For 12 crystals that contain tin, the formation energy and net spin moment per atom were calculated with PBE+U in VASP 6.6.1 and collected in the table below.

```
crystal	formation energy (eV/atom)	net moment per atom (μB)
Gd2Co2Ni7Sn (Cmmm)	-0.28	0.866
GdRh4Ge4Sn2 (I-42m)	-0.57	0.000
Ni3Cu2SnO8 (P6_3mc)	-1.21	0.143
Ni3SnO6 (R3)	-1.32	0.400
Mn4Fe3SnO12 (Im-3)	-1.67	0.000
Rb2MnSnO3 (Pnma)	-1.68	0.000
Mn3SnAs4O16 (Pm)	-1.81	0.542
Mn3NiSn2O8 (Imma)	-1.88	0.212
RbVSn3O9 (P-6c2)	-1.95	0.000
MgCoSnO4 (Pnma)	-2.02	0.429
FeSnB2O6 (P-1)	-2.39	0.400
La3MnSnO8 (Cmcm)	-2.96	0.154
```

The table showed no evident trend linking the net spin moment per atom to the formation energy.